**Calculated maximum gap near the Fermi level and defect formation energy of point defects in crystals that contain silicon**

The table below lists the maximum gap near the Fermi level and defect formation energy of 8 point defects in crystals that contain silicon. All values were calculated with PBEsol in Quantum ESPRESSO 7.5.

```
crystal,crystal structure,defect,max. gap near the Fermi level (eV),defect formation energy (eV)
Zn4SiSnO8,I-4,"Zn vacancy, cell of 27 atoms",1.8,6.224
Mg4SiGeO8,P3m1,"Si-on-Mg antisite (site 1 of 2), cell of 28 atoms",1.9,5.073
Mg2SiSnN4,I-4,"Sn-on-Mg antisite (site 1 of 2), cell of 32 atoms",1.5,4.495
Zn4SiGeO8,I-4,"Si interstitial, cell of 29 atoms",2.1,1.822
La2Ti2SiO9,C2/m,"Si-on-Ti antisite (site 1 of 2), cell of 28 atoms",2.9,1.136
CdSi2SnO6,C2/c,"Sn-on-Cd antisite, cell of 40 atoms",2.6,0.636
Si13Ge,Cm,"Ge-on-Si antisite (site 1 of 13), cell of 42 atoms",0.5,-0.002
BaHg2Si2Se7,Pc,"Ba interstitial, cell of 25 atoms",0.8,-3.017
```

The defect formation energy does not follow the maximum gap near the Fermi level in any clear way for the crystals listed here. A mean maximum gap near the Fermi level of 2.3 eV is found for the 5 crystals that contain oxygen, and one of 0.9 eV for all the others. The largest maximum gap near the Fermi level in the table is found for the Si-on-Ti antisite in La2Ti2SiO9 (2.9 eV), and the smallest maximum gap near the Fermi level for the Ge-on-Si antisite in Si13Ge (0.5 eV).

The defect energies are given for neutral defects, with atoms exchanged with the pure elements.